### Table of surface energy and electron affinity for films with (11-20) faces

The following table summarises surface energy and electron affinity for 13 films with (11-20) faces. The values were computed in CP2K 2026.2 at the PBE+D3(BJ) level.

```
crystal           crystal structure   film  surface energy (J/m²)  electron affinity (eV)
NaLaO2(11-20)                  R-3m  7.2 Å                    1.3                   1.233
AlGaInSb3(11-20)               P3m1  4.4 Å                    0.5                   3.732
InN(11-20)                 wurtzite  7.1 Å                    1.5                   4.897
RbLuSe2(11-20)                 R-3m  4.2 Å                    0.5                   2.511
Al2AsP(11-20)                   R3m  3.9 Å                    0.9                   3.715
GaAlSb2(11-20)                  R3m  8.8 Å                    0.7                   3.953
GeSnPbC(11-20)                  R3m  8.1 Å                    0.8                   4.020
AlGaBiAs(11-20)                 R3m  8.6 Å                    0.5                   3.856
ZnCdSeS(11-20)                  R3m  4.1 Å                    0.5                   3.699
CaCdAsBr(11-20)               P-6m2  9.6 Å                    0.2                   2.983
CaCd2P2(11-20)                P-3m1  8.6 Å                    1.0                   3.611
Si2GeC(11-20)                   R3m  3.5 Å                    1.1                   4.052
CdSiAs2(11-20)                  R3m  4.1 Å                    0.4                   4.197
```

Values of the electron affinity range from 1.233 eV for NaLaO2(11-20) to 4.897 eV for InN(11-20). The surface energy and the electron affinity do not appear to be related in any clear way here.